**Calculated volume per atom and elastic constant C12 of crystals of space group R3 that contain nitrogen**

This table holds 10 crystals of space group R3 that contain nitrogen. Each row gives the volume per atom and elastic constant C12, calculated with MACE-MPA-0 in MACE.

| crystal | volume per atom (Å³) | C12 (GPa) |
|---|---|---|
| TaWMoN3 | 10.33 | 333.3 |
| WMoN2 | 9.93 | 331.8 |
| Si3Ge3N8 | 10.73 | 136.5 |
| AlGa5N6 | 11.52 | 105.7 |
| ScGa5N6 | 12.01 | 105.5 |
| Hf3Si3N8 | 11.60 | 104.2 |
| In5BN6 | 13.75 | 86.7 |
| Zr3Si3N8 | 11.92 | 79.9 |
| Zr3Sn3N8 | 15.96 | 79.7 |
| Zr3Ge3N8 | 12.99 | 69.5 |

The elastic constant C12 of TaWMoN3 is 333.3 GPa. This is the highest value here. The lowest value belongs to Zr3Ge3N8, at 69.5 GPa. The elastic constant C12 and the volume per atom tend to move in opposite directions. A higher elastic constant C12 usually goes with a smaller volume per atom. An exception is TaWMoN3 against WMoN2. Its elastic constant C12 is higher (333.3 GPa against 331.8 GPa), yet its volume per atom is larger (10.33 Å³ against 9.93 Å³). Zr3Si3N8 and Zr3Sn3N8 match closely in elastic constant C12, at 79.9 GPa and 79.7 GPa. In volume per atom they differ clearly, with 11.92 Å³ and 15.96 Å³.